Band gaps in crystals that contain fluorine, calculated values

The table holds 9 crystals that contain fluorine. It lists their band gaps. FLEUR MaX-R8.1 was used to compute these with PBEsol. All structures had been relaxed with PBE before this step. The mean atomic mass is not a calculated result. It follows from the formula.

| crystal | structure | mean atomic mass (u) | band gap (eV) |
|---|---|---|---|
| LiF | rock salt | 12.97 | 8.690 |
| SrCaF4 | P4/mmm | 33.95 | 6.623 |
| BaCaF4 | R-3m | 42.23 | 6.300 |
| LaScF6 | P2/m | 37.23 | 4.815 |
| Na3HF2 | C2/m | 18.00 | 4.043 |
| CdHF | half-Heusler | 44.14 | 1.983 |
| Sc2ZnN2F2 | F-43m | 31.61 | 0.386 |
| Zr2Pb2N3F3 | Pmmm | 69.59 | 0.000 |
| Cd2AsF | P-6m2 | 79.69 | 0.000 |

The mean atomic mass mostly falls as the band gap grows. A few crystals may break this pattern. BaCaF4 and Sc2ZnN2F2 go against this tendency. BaCaF4 has the larger band gap, 6.300 eV against 0.386 eV. Yet its mean atomic mass is higher, 42.23 u against 31.61 u. Compare also SrCaF4 with Na3HF2. The band gap is larger for SrCaF4, at 6.623 eV against 4.043 eV. The mean atomic mass does not follow. For SrCaF4 it is 33.95 u, and for Na3HF2 it is 18.00 u, so it is higher for SrCaF4.